## Crystals of space group F-43m that contain oxygen: minimum direct gap, formation energy, lattice parameter a and density

The table below gives minimum direct gap, formation energy, lattice parameter a and density for 9 crystals of space group F-43m that contain oxygen, calculated with SCAN using VASP.

| crystal | minimum direct gap (eV) | formation energy (eV/atom) | a (Å) | density (g/cm³) |
|---|---|---|---|---|
| BaSrHfGeO6 | 4.90 | -3.1428 | 7.9631 | 7.53 |
| SiGeO4 | 5.02 | -2.3484 | 7.6479 | 2.45 |
| SnSiO4 | 3.71 | -2.1699 | 8.1006 | 2.63 |
| Mg4TiSiO8 | 5.17 | -3.1776 | 8.2059 | 3.62 |
| LaTiAlGeO6 | 2.94 | -2.9774 | 7.6195 | 5.74 |
| BaLaTiAlO6 | 3.25 | -3.5558 | 7.7815 | 6.30 |
| ZrSiO4 | 5.38 | -3.2748 | 8.2270 | 2.19 |
| TiSiO4 | 4.79 | -3.1603 | 7.8856 | 1.90 |
| HfSiO4 | 5.33 | -3.3273 | 8.1517 | 3.32 |

The largest lattice parameter a here is that of ZrSiO4, 8.2270 Å, and the smallest is that of LaTiAlGeO6, 7.6195 Å. As a rule, the minimum direct gap is larger where the lattice parameter a is larger. This is a tendency, not a strict law. Compare SnSiO4 with SiGeO4. Although SnSiO4 has the larger lattice parameter a (8.1006 Å, against 7.6479 Å), its minimum direct gap of 3.71 eV is smaller than the 5.02 eV of SiGeO4. Take the series TiSiO4 7.8856 Å, ZrSiO4 8.2270 Å, HfSiO4 8.1517 Å. One element moves down its group at each step, yet the lattice parameter a does not change in one direction throughout.